We calculated the volume per atom and density of 11 crystals that contain tin with PBEsol in Quantum ESPRESSO. The results are collected in the table. The mean atomic mass is derived from the composition and does not depend on the calculations.

| crystal | structure | volume per atom (Å³) | density (g/cm³) | mean atomic mass (u) |
|---|---|---|---|---|
| Ag3Sn | Imm2 | 18.1 | 10.1 | 111 |
| BaSn2PbO6 | P4/mmm | 13.8 | 8.2 | 68 |
| SnPb | P-6m2 | 37.8 | 7.2 | 163 |
| HfTiSn2O6 | I4mm | 13.2 | 7.1 | 56 |
| GeSnO4 | P-42_1m | 10.8 | 6.6 | 43 |
| ZnGeSn2N4 | I-4 | 14.0 | 6.4 | 54 |
| HgSnSe2 | P-4m2 | 32.8 | 6.0 | 119 |
| SiGe2Sn | P-4m2 | 24.6 | 4.9 | 73 |
| Ca2SnO4 | Pbam | 12.9 | 4.8 | 38 |
| SiSn | zinc blende | 26.8 | 4.5 | 73 |
| Na2SrSnS4 | I-42m | 24.9 | 3.2 | 48 |

- Crystals with a higher mean atomic mass mostly have a larger volume per atom as well.
- BaSn2PbO6 and Na2SrSnS4 run against this tendency. The mean atomic mass is 68 u for BaSn2PbO6 and 48 u for Na2SrSnS4, but the volume per atom of BaSn2PbO6, 13.8 Å³, is smaller than that of Na2SrSnS4, 24.9 Å³.
- A mean volume per atom of 12.7 Å³ is found for the 4 crystals that contain oxygen, against 25.6 Å³ for the remaining ones.
- Of the crystals listed, SnPb has the largest volume per atom (37.8 Å³) and GeSnO4 the smallest (10.8 Å³).